**Calculated volume per atom, formation energy and band gap of crystals that contain chlorine**

The table lists 10 crystals that contain chlorine with their volume per atom, formation energy and band gap, calculated with PBEsol in Quantum ESPRESSO. The mean atomic mass is not a calculated result. It follows from the formula.

| crystal | structure | volume per atom (Å³) | formation energy (eV/atom) | band gap (eV) | mean atomic mass (u) |
|---|---|---|---|---|---|
| KYCd2Cl8 | Cm | 27.1 | −1.5921 | 3.0 | 53.0 |
| Cs2CrFeCl6 | C2/m | 25.9 | −1.3902 | 0.0 | 58.6 |
| NaSr2AsCl2 | P-6m2 | 28.8 | −1.6286 | 0.2 | 57.3 |
| CsKGe2Cl6 | P4/mmm | 27.9 | −1.3641 | 0.5 | 53.0 |
| YCl3 | P6_3/m | 23.0 | −2.3713 | 4.0 | 48.8 |
| KYHg2Cl8 | Cm | 33.3 | −1.3655 | 1.9 | 67.7 |
| Ca4BrClF6 | Pm | 17.1 | −3.5152 | 5.0 | 32.5 |
| RbKInCuCl6 | F-43m | 24.8 | −1.3774 | 0.0 | 51.6 |
| Ba4ICl3F4 | I4mm | 24.3 | −3.2173 | 4.6 | 71.5 |
| K2MgCl4 | I4/mmm | 26.6 | −1.9823 | 4.9 | 34.9 |

The largest volume per atom in the table is found for KYHg2Cl8 (33.3 Å³), the smallest for Ca4BrClF6 (17.1 Å³). A larger volume per atom tends to go with a higher formation energy, though not in every case. Against the tendency, the formation energy of NaSr2AsCl2 is lower than that of RbKInCuCl6 (−1.6286 eV/atom against −1.3774 eV/atom), although NaSr2AsCl2 has the larger volume per atom (28.8 Å³ against 24.8 Å³). The 5 crystals that contain potassium have a mean volume per atom of 27.9 Å³, the others one of 23.8 Å³.